**Films with (11-20) faces: electron affinity and band gap**

For 10 films with (11-20) faces, the table gives the electron affinity and band gap as calculated with PBE in GPAW 26.7.0.

```
crystal          crystal structure                   film  electron affinity (eV)  band gap (eV)
Cs2O(11-20)                   R-3m                  4.2 Å                   1.345            0.7
K4ZnP2(11-20)                 R-3m                 14.2 Å                   2.310            0.5
NaCuCl2(11-20)                P3m1                  8.1 Å                   2.495            1.8
YScIn2N4(11-20)                  –  7 Å, Y at the surface                   3.007            1.2
Si3Ge(11-20)                   R3m        5.9 Å, H-capped                   3.325            1.5
AlInAsP(11-20)                 R3m                 10.3 Å                   4.243            0.9
GaInAsN(11-20)                P3m1                  7.4 Å                   4.269            0.3
CdS(11-20)                       –  8 Å, S at the surface                   4.282            1.8
RbAsF6(11-20)                  R-3                 11.7 Å                   4.366            5.0
In3SbP2(11-20)                P3m1                  6.6 Å                   4.409            0.6
```

Of all entries, In3SbP2(11-20) has the largest electron affinity (4.409 eV) and Cs2O(11-20) the smallest electron affinity (1.345 eV). In this table, band gap and electron affinity show no clear relation. The 3 crystals that contain arsenic have a mean electron affinity of 4.293 eV, the others one of 3.025 eV.